The table below lists the elastic constant C12 and maximum zone-centre phonon frequency without LO shift of 10 crystals that contain platinum, all calculated with PBEsol in the unnamed code.

| crystal | C12 (GPa) | max. phonon at Γ, no LO shift (cm⁻¹) |
|---|---|---|
| Y2ZnPt (P4/mmm) | 71.64 | 188.5 |
| Mg2PtSn (P6_3/mmc) | 117.59 | 302.7 |
| Ti2Pt2SiGe (R3m) | 127.79 | 325.1 |
| Ti2PtSi2 (P4/mbm) | 131.88 | 490.8 |
| NbAlPtRu (P4mm) | 145.36 | 330.6 |
| V8Pt (I4/mmm) | 152.11 | 344.5 |
| TiPtMo2 (P4_2/mmc) | 157.50 | 346.4 |
| PtRhMo6 (Pm-3) | 170.33 | 274.6 |
| NbPt8 (I4/mmm) | 192.24 | 200.0 |
| PaPt3 (P6_3/mmc) | 193.79 | 158.9 |

The highest elastic constant C12 in the table belongs to PaPt3, at 193.79 GPa, and the lowest to Y2ZnPt, at 71.64 GPa. Sorting the crystals by maximum zone-centre phonon frequency without LO shift does not bring any clear order to the elastic constant C12.